Using the unnamed code with PBEsol, I calculated the change in volume per atom and distance to the site's neighbours of 10 hafnium-doped crystals, and these are the values.

```
crystal	crystal structure	defect	change in volume (%)	mean distance to neighbours (Å)
TiCo2	cubic Laves	Hf-doped, cell of 24 atoms	1.3	2.7936
W2B	I4/mcm	Hf-doped, cell of 24 atoms	1.3	2.7888
Nb3In	Pm-3n	Hf-doped, cell of 32 atoms	0.7	3.0887
Nb3Pt	Pm-3n	Hf-doped, cell of 32 atoms	0.5	3.0037
MoN	P6_3/mmc	Hf-doped, cell of 72 atoms	0.4	2.2222
NbN	I4_1md	Hf-doped, cell of 36 atoms	0.4	2.2450
Cu2ZnSnS4	I-42m	Hf-doped, cell of 32 atoms	-0.3	2.4034
Y3Sc2InN6	P3m1	Hf-doped, cell of 36 atoms	-1.3	2.2373
Y5Si3	P6_3/mcm	Hf-doped, cell of 32 atoms	-1.6	2.9361
InSb	Cmcm	Hf-doped, cell of 24 atoms	-1.8	3.1037
```

I find no clear link between the distance to the site's neighbours and the change in volume per atom in this set. The largest distance to the site's neighbours I found is that of Hf-doped InSb (3.1037 Å). The smallest distance to the site's neighbours is that of Hf-doped MoN (2.2222 Å).